### Computed volume per atom, formation energy and maximum zone-centre phonon frequency without LO shift of selected crystals of three elements

The data set contains 14 crystals of three elements. For each, the volume per atom, formation energy and maximum zone-centre phonon frequency without LO shift were calculated with SevenNet-l3i5, using SevenNet.

| crystal | volume per atom (Å³) | formation energy (eV/atom) | max. phonon at Γ, no LO shift (cm⁻¹) |
|---|---|---|---|
| Co2WSi (Heusler) | 12.187 | -0.17 | 175.3 |
| ZrPb4O6 (R-3c) | 17.085 | -1.54 | 557.1 |
| ZrTiSi2 (Pmc2_1) | 16.554 | -0.83 | 416.9 |
| SrMgGe (half-Heusler) | 29.446 | -0.44 | 178.5 |
| Ni2PI (Pmn2_1) | 18.169 | -0.23 | 333.4 |
| ScInO3 (I4/mcm) | 12.987 | -1.96 | 929.7 |
| NiCu2Pb (Heusler) | 14.966 | 0.27 | 135.8 |
| MgZnPt (Imma) | 16.626 | -0.67 | 290.6 |
| LuScO3 (P3m1) | 12.004 | -3.51 | 528.5 |
| CuAg2Bi (Pmm2) | 19.814 | 0.12 | 144.7 |
| Mg4Ga2O7 (P6_3/mmc) | 11.582 | -2.31 | 645.5 |
| Hf2TiSe6 (Immm) | 22.532 | -0.93 | 192.5 |
| Ti3Co8W (R3m) | 12.177 | -0.30 | 369.1 |
| NaAu7O4 (C2/m) | 17.990 | -0.22 | 554.2 |

The maximum zone-centre phonon frequency without LO shift ranges from 135.8 cm⁻¹ for NiCu2Pb to 929.7 cm⁻¹ for ScInO3. Across the table, the maximum zone-centre phonon frequency without LO shift mostly falls as the formation energy rises, though not in every case. One case that departs from this is NaAu7O4, whose formation energy of -0.22 eV/atom exceeds the -0.93 eV/atom of Hf2TiSe6, while its maximum zone-centre phonon frequency without LO shift of 554.2 cm⁻¹ is higher than the 192.5 cm⁻¹ of Hf2TiSe6. For the 5 crystals that contain oxygen, the maximum zone-centre phonon frequency without LO shift averages 643.0 cm⁻¹. The other crystals average 248.5 cm⁻¹.